Calculated defect formation energy and gap between filled and empty levels of point defects in crystals that contain aluminium

Each of the 16 point defects in crystals that contain aluminium below appears with its defect formation energy and gap between filled and empty levels, computed with r2SCAN in VASP.

| crystal | crystal structure | defect | defect formation energy (eV) | gap between filled and empty levels (eV) |
|---|---|---|---|---|
| AlGaO3 | R32 | O vacancy (site 2 of 2), cell of 39 atoms | 6.805 | 3.116 |
| AlGaAg2Se4 | I-4 | Al vacancy, cell of 31 atoms | 4.709 | 0.000 |
| Sc2AlInO6 | R3 | O interstitial, cell of 41 atoms | 1.676 | 4.466 |
| AlIn4AsP4 | R3m | Li interstitial, cell of 31 atoms | 0.273 | 0.000 |
| Al3Ga2As5 | R3m | As-on-Ga antisite (site 2 of 2), cell of 30 atoms | 2.388 | 0.506 |
| Sc2AlIn2N5 | C2/m | Al-on-In antisite, cell of 30 atoms | −2.482 | 1.974 |
| Al4Ga2As3P3 | Pm | Al vacancy (site 2 of 4), cell of 23 atoms | 4.516 | 0.000 |
| AlAs | wurtzite | H interstitial, cell of 37 atoms | 2.038 | 0.000 |
| Al3Ga2Sb5 | Imm2 | Al-on-Ga antisite, cell of 30 atoms | −0.054 | 1.228 |
| ScAl5N6 | R3 | N vacancy (site 2 of 4), cell of 23 atoms | 5.463 | 0.398 |
| Al2In3As2P3 | Cm | P-on-In antisite (site 2 of 3), cell of 30 atoms | 2.819 | 0.585 |
| Sc2Al3InN6 | Cm | In-on-Al antisite (site 2 of 3), cell of 36 atoms | 3.499 | 2.273 |
| ScAlInN3 | P3m1 | N interstitial, cell of 49 atoms | 2.719 | 0.824 |
| Al4CdP4Se | R3m | P-on-Al antisite (site 1 of 4), cell of 40 atoms | 3.341 | 0.000 |
| AlIn6As6P | Cm | In vacancy (site 5 of 6), cell of 27 atoms | 4.020 | 0.000 |
| AlIn3P4 | P-43m | P interstitial, cell of 33 atoms | 3.028 | 0.514 |

Sorting the entries by gap between filled and empty levels gives no recognizable pattern in the defect formation energy. The 5 crystals that contain scandium have a mean gap between filled and empty levels of 1.987 eV, while the others average 0.541 eV.

Each defect is neutral, and its energy is given for atoms exchanged with the pure elements.